# Minimum direct gap and effective hole mass computed for crystals of space group P3m1

Below are minimum direct gap and effective hole mass of 9 crystals of space group P3m1. All values were calculated in CP2K 2026.2 with PBE+D3(BJ). The crystal structures had been relaxed with PBEsol before these calculations.

| crystal | minimum direct gap (eV) | hole mass (mₑ) |
|---|---|---|
| ZnCdHgTe3 | 0.3 | 0.08 |
| MgZnCdS3 | 1.8 | 0.46 |
| Zn3Cd2HgS6 | 0.8 | 0.44 |
| Zn3TeSeS | 0.5 | 0.24 |
| ZnCd7Se8 | 0.7 | 0.20 |
| Zn2CdTeSe2 | 0.6 | 0.19 |
| MgZn2TeSe2 | 0.8 | 0.25 |
| ZnCd7Te8 | 0.7 | 0.18 |
| Al4Ga2As5P | 1.1 | 0.22 |

A larger effective hole mass tends to go with a larger minimum direct gap, with some exceptions. Zn3TeSeS is an exception: its effective hole mass is larger than that of ZnCd7Te8 (0.24 mₑ against 0.18 mₑ), yet its minimum direct gap is smaller (0.5 eV against 0.7 eV).

The mean minimum direct gap is 0.6 eV among the 5 crystals that contain tellurium and 1.1 eV among the others. The largest minimum direct gap belongs to MgZnCdS3, at 1.8 eV. The smallest minimum direct gap belongs to ZnCdHgTe3, at 0.3 eV.